# The change in volume per atom, distance to the site's neighbours and substitution energy of arsenic-doped crystals that contain germanium

Using CP2K, the change in volume per atom, distance to the site's neighbours and substitution energy of 10 arsenic-doped crystals that contain germanium were calculated with PBE. The results are set out in the table below.

| crystal | crystal structure | defect | change in volume (%) | mean distance to neighbours (Å) | substitution energy (eV) |
|---|---|---|---|---|---|
| Ge7C | P-43m | As-doped, cell of 32 atoms | 4.20 | 2.602 | -2.505 |
| Hf3Ge2 | P4/mbm | As-doped, cell of 30 atoms | -0.08 | 2.800 | -0.558 |
| Zr2Ge2PCl | P4mm | As-doped, cell of 24 atoms | 0.28 | 2.772 | -0.005 |
| SiGe5 | R3 | As-doped, cell of 24 atoms | 1.68 | 2.560 | 0.150 |
| Si7Ge | R3 | As-doped, −1.5% biaxial strain in the (0001) plane, cell of 32 atoms | 0.31 | 2.454 | 0.196 |
| SiGe | Imm2 | As-doped, −1% biaxial strain in the (001) plane, cell of 32 atoms | 0.35 | 2.472 | 0.319 |
| Si3Ge5 | P3m1 | As-doped, cell of 32 atoms | 0.56 | 2.508 | 0.345 |
| Si2Ge | Cm | As-doped, cell of 24 atoms | 0.62 | 2.493 | 0.497 |
| SiGe3 | P6_3mc | As-doped, −1.6% biaxial strain in the (0001) plane, cell of 32 atoms | 0.37 | 2.481 | 0.515 |
| GeC | zinc blende | As-doped, cell of 32 atoms | 4.45 | 2.337 | 2.306 |

Looking down the column for substitution energy, we find the highest value for As-doped GeC (2.306 eV) and the lowest for As-doped Ge7C (-2.505 eV). On the whole, the substitution energy is lower where the distance to the site's neighbours is larger, though the tendency is not without exceptions. The tendency has exceptions. One is As-doped Si2Ge, which has a larger distance to the site's neighbours than As-doped Si7Ge (2.493 Å against 2.454 Å) but a substitution energy of 0.497 eV, higher than the 0.196 eV of As-doped Si7Ge. These are neutral defects, and the energies quoted assume that atoms are exchanged with the pure elements.